## Crystals of space group Pm: mean nearest-neighbour distance and density

I calculated the mean nearest-neighbour distance and density of 20 crystals of space group Pm with GFN1-xTB, running tblite 0.8.0, and set out the values in the table below. I have included the mean atomic mass for reference. It is taken from the formula, not computed.

```
crystal	mean atomic mass (u)	mean nearest-neighbour distance (Å)	density (g/cm³)
GeSn	95.7	2.5840	5.6
In4As2PN	81.8	2.4180	5.6
AlGa3SbAs3	72.8	2.4758	4.9
In7BAs2P6	71.9	2.4386	4.8
Al2Ga4SbAs5	69.1	2.4649	4.8
SiSn	73.4	2.4878	4.7
AuB3P3	46.0	1.8365	4.5
AlGa3As3P	61.5	2.4346	4.4
AlGa3SbAsP2	61.8	2.4437	4.3
Si4GeSnN8	29.7	1.7700	4.2
AlGa3As2P2	56.0	2.4176	4.1
Si4SnC3	33.4	1.9078	4.1
Si5Sn2C	48.7	2.2239	4.0
Al5InAs3P3	47.3	2.3998	3.5
Si3Sn	50.7	2.4301	3.5
Al2InBP4	37.9	2.2585	3.1
SiC	20.0	1.8380	2.9
Al7Ga2InP10	37.6	2.4095	2.8
Si10SnC	34.3	2.2768	2.8
Al4AsP2N	32.4	2.2078	2.8
```

By and large, mean nearest-neighbour distance and mean atomic mass move in the same direction in this table. A counterexample: Al2Ga4SbAs5 (mean nearest-neighbour distance 2.4649 Å, mean atomic mass 69.1 u) and In4As2PN (mean nearest-neighbour distance 2.4180 Å, mean atomic mass 81.8 u). The mean nearest-neighbour distance of Al2Ga4SbAs5 is larger, yet its mean atomic mass is lower. I find In4As2PN and Al5InAs3P3 almost equal in mean nearest-neighbour distance (2.4180 Å and 2.3998 Å), yet far apart in mean atomic mass (81.8 u and 47.3 u). Of the crystals in the table, GeSn has the largest mean nearest-neighbour distance, 2.5840 Å, and Si4GeSnN8 the smallest, 1.7700 Å. Some of these crystals exist only on paper, and calculations of this kind cannot settle whether all of them can be made.